Computed values of surface energy and mean nearest-neighbour distance for films that contain selenium

Listed below are the surface energy and mean nearest-neighbour distance of 16 films that contain selenium. None of the values is taken from experiment: each was calculated with PET-OMAD-S, with UPET used for the runs.

```
crystal             crystal structure    film  surface energy (J/m²)  mean nearest-neighbour distance (Å)
OsSbSe(010)                    P2_1/c   9.5 Å                  1.111                                 2.47
Pb3TeSeS(11-20)                  P3m1   6.5 Å                  0.519                                 2.78
Pb3Te2Se(10-10)                 P-3m1   3.9 Å                  0.508                                 2.91
Mg3Se2S(11-20)                   P3m1   8.3 Å                  0.501                                 2.45
Ge2SnTe2Se(11-20)                P3m1   6.2 Å                  0.494                                 2.67
PdSeS(010)                     P2_1/c   5.8 Å                  0.455                                 2.25
MgZn2SeS2(11-20)                 P3m1   7.9 Å                  0.416                                 2.32
ZnCd2Se2S(010)                     Cm   6.3 Å                  0.402                                 2.40
CdPbSe2(11-20)                   R-3m   8.3 Å                  0.346                                 2.68
BeCd4Te3Se2(010)                   Cm   6.5 Å                  0.309                                 2.52
Zn2HgSe3(100)                    Imm2   8.2 Å                  0.298                                 2.43
Mg3HgSeS3(11-20)                 P3m1   4.1 Å                  0.256                                 2.46
Cd3TeSe2(110)                  Cmc2_1  13.0 Å                  0.256                                 2.63
ZnHgSeS(11-20)                   P3m1   6.0 Å                  0.208                                 2.37
Cd2Hg2Te3Se(11-20)                R3m  11.6 Å                  0.200                                 2.71
Hg2TeSe(11-20)                   P3m1   4.4 Å                  0.115                                 2.61
```

At one end of the range lies Pb3Te2Se(10-10), whose mean nearest-neighbour distance of 2.91 Å is the largest in the table. At the other end lies PdSeS(010), with 2.25 Å. If the crystals are sorted by mean nearest-neighbour distance, the values of surface energy show no recognisable trend. A similar mean nearest-neighbour distance does not guarantee a similar surface energy. For OsSbSe(010) and Mg3Se2S(11-20), the mean nearest-neighbour distance is 2.47 Å and 2.45 Å, but the surface energy is 1.111 J/m² and 0.501 J/m².